Density, volume per atom and band gap computed for crystals of space group P-3m1 that contain selenium

What follows is a table of density, volume per atom and band gap for 20 crystals of space group P-3m1 that contain selenium, computed with PBEsol in SIESTA 5.4.2. The mean atomic mass is not a result of the calculations. It follows directly from the formula.

| crystal | mean atomic mass (u) | density (g/cm³) | volume per atom (Å³) | band gap (eV) |
|---|---|---|---|---|
| Hg3Te2Se | 156.0 | 9.93 | 26.1 | 0.0 |
| CsAu3Se2 | 147.0 | 8.72 | 28.0 | 1.5 |
| RbAu3Se2 | 139.1 | 8.61 | 26.8 | 1.1 |
| KAu3Se2 | 131.3 | 8.41 | 25.9 | 0.9 |
| HgPb2SeS2 | 126.3 | 8.41 | 24.9 | 0.3 |
| CdPb2SeS2 | 111.7 | 7.48 | 24.8 | 0.6 |
| Ba2NiPtSe6 | 100.2 | 6.80 | 24.5 | 0.0 |
| MgPb2SeS2 | 97.0 | 6.64 | 24.3 | 0.4 |
| Sn3Te2Se | 115.1 | 6.40 | 29.8 | 0.0 |
| La2SeO2 | 77.8 | 6.39 | 20.2 | 2.3 |
| SrAg2Se2 | 92.3 | 6.33 | 24.2 | 0.6 |
| Ge3Te2Se | 92.0 | 6.19 | 24.7 | 0.2 |
| Ba2ZrHfSe6 | 101.8 | 6.16 | 27.4 | 0.0 |
| Y2PTe2Se | 90.5 | 6.06 | 24.8 | 0.0 |
| GeSn2Se3 | 91.2 | 5.93 | 25.5 | 0.0 |
| MgZn2Se3 | 65.3 | 5.72 | 19.0 | 0.0 |
| Y2SeO2 | 57.8 | 5.67 | 16.9 | 2.1 |
| Sn3SeS2 | 83.2 | 5.52 | 25.0 | 0.0 |
| Y2Se3 | 82.9 | 5.28 | 26.1 | 1.0 |
| Mg2GeSe3 | 59.7 | 4.60 | 21.6 | 1.0 |

The volume per atom ranges from 16.9 Å³ for Y2SeO2 up to 29.8 Å³ for Sn3Te2Se. On the whole, the volume per atom goes up with the mean atomic mass: where the mean atomic mass is higher, the volume per atom is mostly larger too. Compare Ba2NiPtSe6 with Y2Se3: the mean atomic mass is 100.2 u for Ba2NiPtSe6 and 82.9 u for Y2Se3, so Ba2NiPtSe6 has the higher mean atomic mass. Even so, its volume per atom of 24.5 Å³ is smaller than the 26.1 Å³ of Y2Se3.